**Elastic constant C11, minimum optical phonon frequency and elastic constant C33 of crystals of space group P4/mmm**

This table gives calculated values of elastic constant C11, minimum optical phonon frequency and elastic constant C33 for 10 crystals of space group P4/mmm. The calculations were done with SevenNet-0 in SevenNet.

| crystal | C11 (GPa) | min. optical phonon at Γ (cm⁻¹) | C33 (GPa) |
|---|---|---|---|
| ZrVN2 | 398.73 | −139.6 | 648 |
| CsYTi2O6 | 255.78 | −241.8 | 333 |
| Na6IBrO2 | 67.20 | 66.2 | 66 |
| Ti2Co5NiMo2 | 149.69 | 60.1 | 278 |
| Ca2VCoO6 | 207.55 | −191.2 | 235 |
| Ba2HgPdO4 | 119.15 | 15.7 | 109 |
| AlRu2Mo | 311.84 | 87.3 | 332 |
| CoCu6Ag | 156.45 | 93.0 | 145 |
| TiAl2Cu | 157.86 | 116.6 | 171 |
| CuRu | 258.94 | 125.7 | 237 |

In most cases, a crystal whose elastic constant C33 is higher also has a higher elastic constant C11. Compare Ti2Co5NiMo2 with Ca2VCoO6. Although Ti2Co5NiMo2 has the higher elastic constant C33 of the two (278 GPa and 235 GPa), its elastic constant C11 of 149.69 GPa is lower than the 207.55 GPa of Ca2VCoO6.

When a phonon frequency in this table is negative, it should be read as imaginary. A beginner can take this as a simple rule: an imaginary frequency means the structure is not stable in the form shown.